# Calculated Drude plasma energy, elastic constant C11 and Young's modulus across crystals of three elements

We computed Drude plasma energy, elastic constant C11 and Young's modulus with PBEsol in VASP for 9 crystals of three elements, and the table gives the results.

```
crystal      structure  Drude plasma energy (eV)  C11 (GPa)  Young's modulus (GPa)
NbNiGe          P6_3mc                     2.515     324.77                 232.73
Y3Mg2In          P-3m1                     2.592     109.19                  74.09
Y3Zn2Au         P4/mmm                     3.429     109.26                  93.15
MnCoSb    half-Heusler                     3.581     223.89                 159.74
LaRu2As2        I4/mmm                     3.752     251.29                 158.46
WMoGe              R3m                     3.811     276.81                 132.05
ZrMoN             P3m1                     4.474     415.17                 292.18
In2Ni3Ag        P6/mmm                     5.022     169.90                 109.33
Ag2AuPd          P-6m2                     7.186     210.13                 115.11
```

The highest Young's modulus in the table belongs to ZrMoN (292.18 GPa), the lowest to Y3Mg2In (74.09 GPa). As a rule, crystals with a higher elastic constant C11 here also have a higher Young's modulus, though not every pair follows it. The tendency does not hold for WMoGe and MnCoSb. The elastic constant C11 is 276.81 GPa for WMoGe and 223.89 GPa for MnCoSb, while the Young's modulus is 132.05 GPa and 159.74 GPa respectively, so the Young's modulus of WMoGe is lower.